Calculated density of states near the Fermi level and degree of spin polarisation near the Fermi level are given here for 14 crystals of space group P4/mmm. The method is PBE, and the program is FLEUR MaX-R8.1. The mean atomic mass is not a calculated result. It follows from the formula.

| crystal | mean atomic mass (u) | DOS within 0.2 eV of the Fermi level (states/eV per atom) | degree of spin polarisation (%) |
|---|---|---|---|
| Sr2ZrRuO6 | 46 | 0.245 | 63.0 |
| Fe2CoAu | 92 | 0.965 | 67.6 |
| SrRuSO2 | 51 | 0.680 | 16.6 |
| HfCrN2 | 65 | 0.352 | 23.2 |
| AlRuBi2O6 | 64 | 0.329 | 17.6 |
| CoMo | 77 | 0.856 | 34.2 |
| Ba2HfVO6 | 60 | 0.264 | 99.9 |
| TiNbCo6 | 62 | 1.202 | 44.6 |
| CoSnPF | 57 | 0.639 | 75.3 |
| FePbCO2 | 61 | 0.378 | 35.3 |
| MnFeCo2 | 57 | 0.561 | 64.5 |
| MnFe2Pt3 | 125 | 0.684 | 35.7 |
| PrLuSn6 | 129 | 1.907 | 72.8 |
| MnCuHg2 | 130 | 0.602 | 49.8 |

Sorting the table by the density of states near the Fermi level does not bring the degrees of spin polarisation near the Fermi level into any clear order. The degree of spin polarisation near the Fermi level ranges from 16.6 % for SrRuSO2 to 99.9 % for Ba2HfVO6. The mean degree of spin polarisation near the Fermi level is 32.4 % for crystals that contain ruthenium. There are 3 of them. The remaining crystals average 54.8 %.